Computed values of volume per atom, Young's modulus and Debye temperature for crystals of two elements

The following table gives the calculated volume per atom, Young's modulus and Debye temperature of 9 crystals of two elements. The calculations were carried out with LDA in GPAW.

```
crystal               volume per atom (Å³)  Young's modulus (GPa)  elastic Debye temperature (K)
Li2Se (antifluorite)                 16.92                     69                          392.2
HfPt (CsCl type)                     17.42                     88                          171.2
CaB6 (Pm-3m)                          9.77                    223                          908.9
ZnO (zinc blende)                    11.22                    118                          400.1
Be2Ge (antifluorite)                 12.40                    143                          533.3
HfO2 (fluorite)                      10.39                    329                          510.6
LuZn (CsCl type)                     19.28                    108                          249.9
HfCu (CsCl type)                     15.79                     91                          215.1
TaN (rock salt)                      10.24                    375                          458.4
```

Among the crystals listed, LuZn has the largest volume per atom, at 19.28 Å³, whereas the smallest volume per atom, 9.77 Å³, belongs to CaB6. As a rule, though not without exceptions, the crystals with the larger volumes per atom are those with the lower Young's moduli. The tendency does not hold for LuZn and Li2Se. Here LuZn has the larger volume per atom (19.28 Å³, against 16.92 Å³ for Li2Se), but its Young's modulus, 108 GPa, is higher than the 69 GPa found for Li2Se.

Compared with measurement, LDA usually yields slightly smaller volumes and therefore slightly higher densities.